**Crystals of three elements and their calculated effective hole mass and minimum direct gap**

Below are the effective hole mass and minimum direct gap of 12 crystals of three elements. They were calculated with rev-vdW-DF2. The program was CP2K. The geometries come from an earlier relaxation with r2SCAN+D3(BJ), a separate method. The formula of each crystal gives its mean atomic mass. No calculation is involved in that value.

| crystal | hole mass (mₑ) | minimum direct gap (eV) | mean atomic mass (u) |
|---|---|---|---|
| HfSeS (P2_1/m) | 0.30 | 0.94 | 96.5 |
| HfSeS (C2/m) | 0.26 | 0.65 | 96.5 |
| Mo3TeSe5 (Cm) | 0.98 | 1.30 | 90.0 |
| MoTeSe (P6_3mc) | 1.12 | 1.23 | 100.8 |
| Ge2H2O3 (R-3) | 2.44 | 4.63 | 27.9 |
| Mo2TeS3 (Cm) | 0.96 | 1.33 | 69.3 |
| Sn2SeS3 (P3m1) | 0.47 | 1.14 | 68.8 |
| WMo2Se6 (Cm) | 0.89 | 1.47 | 94.4 |
| W2SeS3 (Cm) | 0.71 | 1.59 | 90.5 |
| Si2H2O3 (R-3) | 5.98 | 6.34 | 15.2 |
| Hf2Se3S (P3m1) | 0.26 | 1.28 | 104.3 |
| W2Se3S (C2/m) | 0.82 | 1.38 | 106.1 |

Among these crystals, the minimum direct gap is largest for Si2H2O3 (6.34 eV). It is smallest for HfSeS (C2/m) (0.65 eV). The table shows a tendency. The minimum direct gap mostly grows with the effective hole mass. MoTeSe and W2SeS3 form an exception. MoTeSe has the larger effective hole mass of the two, with 1.12 mₑ against 0.71 mₑ. Its minimum direct gap, however, is smaller, with 1.23 eV against 1.59 eV. Of the crystals in the table, 9 contain selenium. For these, the minimum direct gap averages 1.22 eV. For the rest, it averages 4.10 eV.